**Calculated mean nearest-neighbour distance and formation energy of crystals of space group Cm**

For 10 crystals of space group Cm, the mean nearest-neighbour distance and formation energy listed here come from calculations with r2SCAN+D3(BJ), carried out in VASP. The mean atomic mass does not come from the calculations at all but simply from the composition in the formula.

| crystal | mean atomic mass (u) | mean nearest-neighbour distance (Å) | formation energy (eV/atom) |
|---|---|---|---|
| Zr2SeS3 | 60 | 2.5783 | −1.794 |
| Ga4SeS3 | 57 | 2.3464 | −0.777 |
| Ga8Se5S3 | 66 | 2.3843 | −0.727 |
| GaIn5Se6 | 93 | 2.5938 | −0.656 |
| InBiS3 | 84 | 2.5822 | −0.537 |
| W2MoTe3Se3 | 120 | 2.5963 | −0.383 |
| In5BiTe9 | 129 | 2.9021 | −0.360 |
| Bi2Te2S | 141 | 2.8122 | −0.242 |
| Sb2Te2S | 106 | 2.7113 | −0.143 |
| As2Te2S | 87 | 2.5168 | 0.002 |

Broadly speaking, a larger mean nearest-neighbour distance goes hand in hand with a higher mean atomic mass in this table. The comparison between Zr2SeS3 and Ga8Se5S3 breaks the pattern. The mean nearest-neighbour distance is 2.5783 Å for Zr2SeS3 and 2.3843 Å for Ga8Se5S3, but the mean atomic mass of Zr2SeS3, 60 u, is lower than the 66 u found for Ga8Se5S3. The mean nearest-neighbour distance spans a range from 2.3464 Å for Ga4SeS3 up to 2.9021 Å for In5BiTe9.